# Crystals of space group Immm that contain oxygen compared by volume per atom and refractive index

For 13 crystals of space group Immm that contain oxygen, we calculated the volume per atom and refractive index with PBE, using VASP 6.6.1. The results are collected in the table that follows.

| crystal | volume per atom (Å³) | long-wavelength refractive index |
|---|---|---|
| NaO | 13.64 | 1.5 |
| Si3GeO8 | 8.46 | 1.9 |
| Si2GeSnO8 | 9.57 | 2.0 |
| Hf2SiGeO8 | 10.79 | 2.1 |
| TiSi3O8 | 8.72 | 2.1 |
| Hf2GeSnO8 | 11.96 | 2.1 |
| ZrHf3O8 | 12.79 | 2.2 |
| Hf3TiO8 | 12.19 | 2.3 |
| Li2PdO2 | 10.63 | 2.3 |
| Hf2TiO6 | 10.42 | 2.6 |
| HfTi3O8 | 11.18 | 2.6 |
| Ti3GeO8 | 10.47 | 2.7 |
| Ce2ZrO6 | 12.76 | 2.7 |

Knowing the refractive index of a crystal here tells us little about its volume per atom. On average, the volume per atom is 9.38 Å³ for the 4 crystals that contain silicon and 11.78 Å³ for the remaining ones.

As a rule, PBE overestimates volumes slightly, which makes the calculated densities slightly too low.